Calculated ionisation energy, band gap and electron affinity for films with (110) faces

Listed below are 10 films with (110) faces with their ionisation energy, band gap and electron affinity, as calculated with r2SCAN+D3(BJ)-ATM in the unnamed plane-wave code.

| crystal | crystal structure | film | ionisation energy (eV) | band gap (eV) | electron affinity (eV) |
|---|---|---|---|---|---|
| C(110) | diamond | 18.9 Å, H-capped | 2.95 | 2.359 | 0.589 |
| Sr2ZnAsP(110) | Cmc2_1 | 8.2 Å | 3.03 | 1.395 | 1.631 |
| ScAlN2(110) | P4/mmm | 6.4 Å | 3.67 | 1.731 | 1.944 |
| ZrO2(110) | P2_1/c | 7.3 Å | 6.24 | 4.286 | 1.958 |
| AlCuSe2(110) | I-42d | 4.0 Å | 6.03 | 2.942 | 3.091 |
| YSc4AlN6(110) | – | 9 Å, Al at the surface | 4.10 | 0.677 | 3.420 |
| ScInN2(110) | P4/mmm | 11.5 Å | 3.84 | 0.393 | 3.448 |
| Cs2PtBr6(110) | Fm-3m | 15.0 Å | 6.63 | 1.525 | 5.109 |
| GeO2(110) | rutile | 15.7 Å | 8.15 | 2.226 | 5.923 |
| BSbO4(110) | I4_1/amd | 6.7 Å | 8.45 | 2.105 | 6.341 |

The largest electron affinity was calculated for BSbO4(110), at 6.341 eV, and the smallest electron affinity for C(110), at 0.589 eV. The table showed a tendency for crystals of larger electron affinity to have a higher ionisation energy. The tendency did not hold for ScInN2(110) and ZrO2(110). With a larger electron affinity (3.448 eV against 1.958 eV), ScInN2(110) nevertheless had the lower ionisation energy of the two (3.84 eV against 6.24 eV). Divided into the 3 crystals that contain oxygen and the remaining ones, the table gave mean values of electron affinity of 4.741 eV and 2.747 eV. The electron affinity was almost equal for ScAlN2(110) (1.944 eV) and ZrO2(110) (1.958 eV), whereas the ionisation energy was distinctly different (3.67 eV and 6.24 eV).